Values of outward shift of the neighbours and maximum shift of a host atom for a set of point defects in crystals that contain carbon

Each row of the table is one of 15 point defects in crystals that contain carbon. The outward shift of the neighbours and maximum shift of a host atom are given for each. The calculations used SevenNet-l3i5 and were run in SevenNet 0.13.0.

```
crystal      crystal structure                                                                defect  mean outward shift of neighbours (Å)  max. shift of a host atom (Å)
Nb3WC4                   Pm-3m                                    W-on-Nb antisite, cell of 32 atoms                                 -0.03                          0.085
HfNbCN                  P4/mmm  N vacancy, +1.5% biaxial strain in the (001) plane, cell of 31 atoms                                  0.00                          0.015
TaNbC2                    R-3m                                   Nb-on-Ta antisite, cell of 28 atoms                                  0.02                          0.017
Ta3Nb2CN4                 P3m1                             N vacancy (site 4 of 4), cell of 39 atoms                                  0.02                          0.051
SiSnC2                    P3m1                            Sn vacancy (site 2 of 2), cell of 31 atoms                                  0.03                          0.078
ZrTa2C3                 I4/mmm                                          Zr vacancy, cell of 29 atoms                                  0.05                          0.074
Ta3Nb2C5                  R-3m                            Ta vacancy (site 1 of 2), cell of 39 atoms                                  0.07                          0.082
HfTa2C3                   P2/m                            Ta vacancy (site 2 of 3), cell of 23 atoms                                  0.09                          0.102
Ti3Al2Mo3C4               P3m1                            Ti vacancy (site 1 of 3), cell of 47 atoms                                  0.09                          0.138
Nb4CN3                      Cm                    Nb vacancy (next to 3 C and 3 N), cell of 23 atoms                                  0.13                          0.258
Hf4Al2CN                 P-3m1                            Hf vacancy (next to 3 C), cell of 31 atoms                                  0.13                          0.129
Hf2Al4C5                  R-3m                   C vacancy (next to 3 Al and 3 Hf), cell of 32 atoms                                  0.16                          0.214
SiC                       P3m1                            Si vacancy (site 5 of 5), cell of 39 atoms                                  0.25                          0.261
Zr2SiC                  Pmc2_1                                    C-on-Si antisite, cell of 32 atoms                                  0.32                          0.452
Si4GeC3                  P-43m                                    Si-on-C antisite, cell of 64 atoms                                  0.34                          0.337
```

Now compare outward shift of the neighbours and maximum shift of a host atom. Crystals with a larger outward shift of the neighbours mostly have a larger maximum shift of a host atom as well. This is a tendency, not a strict rule. Here is a case that breaks the rule. The Zr vacancy in ZrTa2C3 has an outward shift of the neighbours of 0.05 Å, the W-on-Nb antisite in Nb3WC4 one of -0.03 Å. So the outward shift of the neighbours is larger for the Zr vacancy in ZrTa2C3. Its maximum shift of a host atom is 0.074 Å, though, and that is smaller than 0.085 Å for the W-on-Nb antisite in Nb3WC4. In this set, the Si-on-C antisite in Si4GeC3 has the largest outward shift of the neighbours: 0.34 Å. The W-on-Nb antisite in Nb3WC4 lies at the other end, with -0.03 Å. Split the table in two. The 4 crystals that contain silicon have a mean outward shift of the neighbours of 0.24 Å. The others have a mean of 0.07 Å.